## Calculated densities of states near the Fermi level of crystals that contain silicon

For 14 crystals that contain silicon, densities of states near the Fermi level were computed. The method was PW91, and the program was SIESTA. The table shows the results. The structures used here come from a relaxation with PBEsol. That step came first. The mean atomic mass comes from the formula, not from the calculations.

| crystal | DOS within 0.2 eV of the Fermi level (states/eV per atom) | mean atomic mass (u) |
|---|---|---|
| Hf2TaNbSi4 (Pmmm) | 0.44 | 92.9 |
| ZrWSi (Ima2) | 0.55 | 101.0 |
| TiNiSi4 (F222) | 0.56 | 36.5 |
| HfTaMoSi6 (P2) | 0.29 | 69.3 |
| ScCuSi (P-62m) | 0.19 | 45.5 |
| Ni4Si3Ge (Pm) | 0.27 | 49.0 |
| WMoSi3Ge (Cm) | 0.11 | 72.8 |
| Si2GeC (P3m1) | 0.14 | 35.2 |
| Cd7Si (P4/mmm) | 0.34 | 101.9 |
| Nb2SiAs (P6_3/mmc) | 0.40 | 72.2 |
| Zr2SiC3 (Cm) | 0.41 | 41.1 |
| HfTaNbSi6 (P2) | 0.22 | 69.0 |
| Pt4Si3Ge (R3m) | 0.21 | 117.2 |
| HfTaVSi6 (P2) | 0.27 | 64.3 |

The density of states near the Fermi level is highest for TiNiSi4 (0.56 states/eV per atom) and lowest for WMoSi3Ge (0.11 states/eV per atom). The density of states near the Fermi level and the mean atomic mass show no clear relation in this table. The mean density of states near the Fermi level is 0.18 states/eV per atom for the 4 crystals that contain germanium. It is 0.37 states/eV per atom for the rest.

Some of these crystals exist only on paper. Calculations of this kind cannot tell which ones can be made.